## Table of change in volume per atom, distance to the site's neighbours and substitution energy for point defects in crystals that contain cadmium

For 7 point defects in crystals that contain cadmium I calculated the change in volume per atom, distance to the site's neighbours and substitution energy with PBEsol, using the unnamed plane-wave code, and collected the results below.

```
crystal     crystal structure                      defect  change in volume (%)  mean distance to neighbours (Å)  substitution energy (eV)
Mg2Zn3CdO6                 Cm  Li-doped, cell of 36 atoms                -0.967                           1.9733                       3.2
CdHgTeS                   R3m  Sb-doped, cell of 28 atoms                -0.371                           2.7173                       1.3
MgZn5Cd2O8               P3m1  Fe-doped, cell of 48 atoms                -0.173                           1.9131                       0.6
CdCu2GeTe4              I-42m  Bi-doped, cell of 32 atoms                 0.358                           2.7043                       1.0
CdCu2SiTe4              I-42m  Bi-doped, cell of 32 atoms                 0.459                           2.6809                       1.2
BeCdSn2As4              I-42m  Li-doped, cell of 40 atoms                 1.137                           2.4031                       0.4
CdGeAs2                 I-42d  In-doped, cell of 32 atoms                 1.172                           2.6036                       0.3
```

There is a rough inverse trend. A larger change in volume per atom usually comes with a lower substitution energy. Compare Bi-doped CdCu2SiTe4 and Fe-doped MgZn5Cd2O8: Bi-doped CdCu2SiTe4 has a change in volume per atom of 0.459 % and Fe-doped MgZn5Cd2O8 one of -0.173 %, so Bi-doped CdCu2SiTe4 has the larger change in volume per atom. Its substitution energy is higher, though: 1.2 eV for Bi-doped CdCu2SiTe4, 0.6 eV for Fe-doped MgZn5Cd2O8. The substitution energy runs from 0.3 eV for In-doped CdGeAs2 up to 3.2 eV for Li-doped Mg2Zn3CdO6.

These are neutral defects, and the energies assume atoms are taken from or returned to the pure elements.